**Table of shear modulus and transverse speed of sound for crystals that contain sulfur**

For 13 crystals that contain sulfur I give here the shear modulus and transverse speed of sound. The values come from my own calculations with MACE-MPA-0, run in MACE 0.3.16.

| crystal | structure | shear modulus (GPa) | transverse speed of sound (km/s) |
|---|---|---|---|
| Sn4SeSO6 | R3m | 35.32 | 2.552 |
| MgPb2Se2S | Immm | 23.26 | 1.879 |
| Ga2CS | R3m | 41.41 | 2.942 |
| Mg2Zn2SiGeS8 | C2/m | 23.55 | 2.683 |
| ZrP2S6 | Fdd2 | 3.41 | 1.234 |
| RbOs2S6 | Fd-3m | 25.23 | 2.210 |
| LiInS2 | R-3m | 33.70 | 2.882 |
| TiSn3Te4S4 | C2/m | 11.82 | 1.527 |
| ZnNiSeS | Cm | 21.17 | 2.068 |
| PdS | rock salt | 26.70 | 1.942 |
| LaLuS3 | C2/m | 15.19 | 1.662 |
| Mg4ZnS5 | I4/m | 46.26 | 3.887 |
| NaCdAgSiS4 | I-4 | 13.82 | 1.999 |

Of the crystals listed, Mg4ZnS5 has the highest transverse speed of sound, 3.887 km/s, and ZrP2S6 the lowest, 1.234 km/s. On the whole, the shear modulus is higher where the transverse speed of sound is higher.

Mg2Zn2SiGeS8 has a higher transverse speed of sound than PdS (2.683 km/s against 1.942 km/s), yet its shear modulus is lower: 23.55 GPa against 26.70 GPa. Taking only the 3 crystals that contain zinc, I get a mean transverse speed of sound of 2.879 km/s. For the rest the mean is 2.083 km/s.